In the following table, 8 point defects in crystals that contain nitrogen are compared by their outward shift of the neighbours, defect formation energy and maximum shift of a host atom. These values come from calculations with PET-OMat-S in UPET.

| crystal | crystal structure | defect | mean outward shift of neighbours (Å) | defect formation energy (eV) | max. shift of a host atom (Å) |
|---|---|---|---|---|---|
| Sn3N4 | P31c | N vacancy (site 4 of 4), cell of 27 atoms | −0.09 | 1.365 | 0.109 |
| Hf2Ti2NbN5 | Imm2 | Hf-on-Nb antisite, cell of 50 atoms | −0.04 | −1.835 | 0.081 |
| TaNb3N4 | P-6m2 | N vacancy (next to 4 Nb and 2 Ta), cell of 23 atoms | 0.01 | 3.700 | 0.026 |
| Ga4PN3 | P3m1 | Ga-on-P antisite, cell of 32 atoms | 0.07 | 1.077 | 0.107 |
| ScAl2InN4 | P2/m | In-on-Al antisite (site 1 of 2), cell of 32 atoms | 0.13 | 3.560 | 0.132 |
| Si5GeN8 | I-4 | Si vacancy (site 1 of 2), cell of 27 atoms | 0.13 | 10.096 | 0.213 |
| Ge3N4 | Fd-3m | Ge vacancy (6-fold site), cell of 27 atoms | 0.14 | 6.911 | 0.157 |
| Mg2SiGeN4 | P2_1 | Ge vacancy, cell of 31 atoms | 0.20 | 8.597 | 0.301 |

Looking at the maximum shift of a host atom, the two ends of the range are the Ge vacancy in Mg2SiGeN4 with 0.301 Å and the N vacancy in TaNb3N4 with 0.026 Å. The maximum shift of a host atom and the outward shift of the neighbours seem to follow each other: in most cases, a crystal with a larger maximum shift of a host atom also has a larger outward shift of the neighbours. An exception is the N vacancy in Sn3N4: its maximum shift of a host atom is larger than that of the N vacancy in TaNb3N4 (0.109 Å against 0.026 Å), yet its outward shift of the neighbours is smaller (−0.09 Å against 0.01 Å). The N vacancy in Sn3N4 and the Ga-on-P antisite in Ga4PN3 have nearly the same maximum shift of a host atom (0.109 Å and 0.107 Å), but their outward shift of the neighbours is clearly different, −0.09 Å for the N vacancy in Sn3N4 and 0.07 Å for the Ga-on-P antisite in Ga4PN3. A mean maximum shift of a host atom of 0.224 Å is found for the 3 crystals that contain germanium, while the other crystals have a mean of 0.091 Å. The energies of the defects are for the neutral case, where atoms are exchanged with the pure elements.